Calculated ionisation energy and electron affinity for films with (11-20) faces

The table lists ionisation energy and electron affinity for 14 films with (11-20) faces. All values were calculated with PBEsol in SIESTA 5.4.2. Structure relaxation was done in a separate step with PBE.

| crystal | crystal structure | film | ionisation energy (eV) | electron affinity (eV) |
|---|---|---|---|---|
| ZnSiSb2(11-20) | R3m | 8.6 Å | 4.516 | 4.450 |
| Pb3Se2S(11-20) | P-3m1 | 8.7 Å | 4.674 | 3.450 |
| GaAlAs2(11-20) | P3m1 | 4.0 Å | 5.564 | 3.647 |
| PdPtF6(11-20) | R-3 | 10.5 Å | 7.941 | 7.872 |
| GaAlN2(11-20) | P3m1 | 4.8 Å | 5.460 | 3.917 |
| AlGa2Sb3(11-20) | P3m1 | 8.8 Å | 4.580 | 3.816 |
| Ga4As3P(11-20) | R3m | 4.0 Å | 5.267 | 3.536 |
| BeGeAs2(11-20) | R3m | 9.7 Å | 5.066 | 4.836 |
| Si2GeSn(11-20) | R3m | 6.2 Å, H-capped | 4.728 | 3.312 |
| KBrO3(11-20) | R3m | 15.1 Å | 6.380 | 2.371 |
| Mn2TeS(11-20) | R3m | 4.2 Å | 4.574 | 4.470 |
| MgRuN2(11-20) | R3m | 8.2 Å | 3.665 | 3.563 |
| AuGe2SbTe5(11-20) | P3m1 | 6.5 Å | 4.458 | 4.410 |
| GaInSbAs(11-20) | R3m | 8.8 Å | 4.717 | 3.866 |

In this table, the ionisation energy and the electron affinity show no clear relation. The electron affinity is largest for PdPtF6(11-20) (7.872 eV) and smallest for KBrO3(11-20) (2.371 eV).